## Calculated elastic constant C12, Young's modulus and elastic constant C44 of crystals that contain indium

The table collects calculated elastic constant C12, Young's modulus and elastic constant C44 for 12 crystals that contain indium. The method was PET-MAD-S 1.6, and the program UPET.

| crystal | structure | C12 (GPa) | Young's modulus (GPa) | C44 (GPa) |
|---|---|---|---|---|
| In2O3 | R-3c | 152 | 184.15 | 68.01 |
| InBiN2 | P4/mmm | 94 | 212.64 | 84.68 |
| InCuTe2 | R-3m | 51 | 51.08 | 26.63 |
| AlIn2As2N | P3m1 | 49 | 89.26 | 28.62 |
| GaIn6As5N2 | R3m | 47 | 77.41 | 25.42 |
| Ga5InP6 | P3m1 | 45 | 113.24 | 39.99 |
| La3InC | Pm-3m | 42 | 96.17 | 35.16 |
| AlGa4InAs6 | P3m1 | 42 | 92.05 | 30.11 |
| GaIn4As3P2 | R3m | 41 | 75.21 | 25.34 |
| GaIn4Sb2As3 | R3m | 33 | 62.12 | 22.27 |
| GaIn2As3 | I-4m2 | 24 | 76.77 | 40.31 |
| InH2F | P4/mmm | 21 | 71.60 | 9.43 |

There is a tendency for Young's modulus and elastic constant C44 to go together: a higher Young's modulus generally comes with a higher elastic constant C44. An exception is AlGa4InAs6: its Young's modulus is higher than that of GaIn2As3 (92.05 GPa against 76.77 GPa), yet its elastic constant C44 is lower (30.11 GPa against 40.31 GPa).

The comparison of GaIn4As3P2 with InCuTe2 provides a further case. For GaIn4As3P2 the Young's modulus is 75.21 GPa, which is higher than the 51.08 GPa found for InCuTe2, and yet the elastic constant C44 of GaIn4As3P2, at 25.34 GPa, is lower than that of InCuTe2, at 26.63 GPa. The elastic constant C44 ranges from 9.43 GPa for InH2F to 84.68 GPa for InBiN2.